## Point defects in crystals that contain oxygen: distance to the site's neighbours and change in volume per atom

Below are distance to the site's neighbours and change in volume per atom of 10 point defects in crystals that contain oxygen. All values were calculated with SevenNet-0 in SevenNet.

```
crystal,crystal structure,defect,mean distance to neighbours (Å),change in volume (%)
MgZnO2,Pmm2,16.7% Bi,2.4009,8.99
SiO2,C2,25% Al,1.7580,7.42
Hf2CO,R-3m,25% S,2.4074,4.91
Ga3InO6,R3,16.7% Zn,2.1222,1.71
Si2N2O,Cmc2_1,"Mn-doped, cell of 40 atoms",1.8716,1.64
Si3GeO8,C2/m,12.5% N,1.8665,1.39
Mg2SiO4,spinel,12.5% Ga,1.8843,1.38
TaIrO4,Pmn2_1,12.5% Sb,2.2721,1.30
Na5ReO6,C2/m,20% Mg,2.1538,-5.93
Ag2O,Pn-3m,25% F,2.4047,-7.92
```

Of all entries, Hf2CO with 25% S has the largest distance to the site's neighbours, 2.4074 Å, and SiO2 with 25% Al the smallest distance to the site's neighbours, 1.7580 Å. Here change in volume per atom says little about distance to the site's neighbours. Mean distance to the site's neighbours: 1.8451 Å for the 4 crystals that contain silicon, 2.2935 Å for the others.